# Computed minimum direct gaps of crystals of space group R-3m

I ran r2SCAN+D3(BJ) calculations in GPAW for 14 crystals of space group R-3m, and the table gives their minimum direct gaps. The geometries come from a prior relaxation carried out with PBE+D3(BJ). The mean atomic mass is fixed by the formula of each crystal, so it is not an output of the calculations.

| crystal | minimum direct gap (eV) | mean atomic mass (u) |
|---|---|---|
| Bi2Te3 | 0.5 | 160.2 |
| Bi2Te2Se | 0.3 | 150.4 |
| Bi2TeSe2 | 0.8 | 140.7 |
| Bi2Se3 | 0.4 | 131.0 |
| Sb2TeSe2 | 0.3 | 105.8 |
| Bi2S3 | 0.8 | 102.8 |
| CdBr2 | 3.5 | 90.7 |
| InAuCl4 | 1.9 | 75.6 |
| Sb2S3 | 0.3 | 67.9 |
| In2S3 | 1.3 | 65.2 |
| CdCl2 | 4.3 | 61.1 |
| InCuCl4 | 1.0 | 53.4 |
| GaS | 1.9 | 50.9 |
| ZnCl2 | 5.0 | 45.4 |

Where the minimum direct gap is larger, the mean atomic mass is mostly lower. The tendency does not hold for Bi2TeSe2 and Sb2S3. With 0.8 eV against 0.3 eV, Bi2TeSe2 has the larger minimum direct gap, but its mean atomic mass, 140.7 u, is higher than that of Sb2S3, 67.9 u. CdBr2 and InCuCl4 likewise do not follow the tendency. With 3.5 eV against 1.0 eV, CdBr2 has the larger minimum direct gap, while its mean atomic mass, 90.7 u, is higher than the 53.4 u of InCuCl4. Along Bi2S3 0.8 eV, Bi2Se3 0.4 eV, Bi2Te3 0.5 eV, where one element moves down its group, the minimum direct gap follows no steady trend.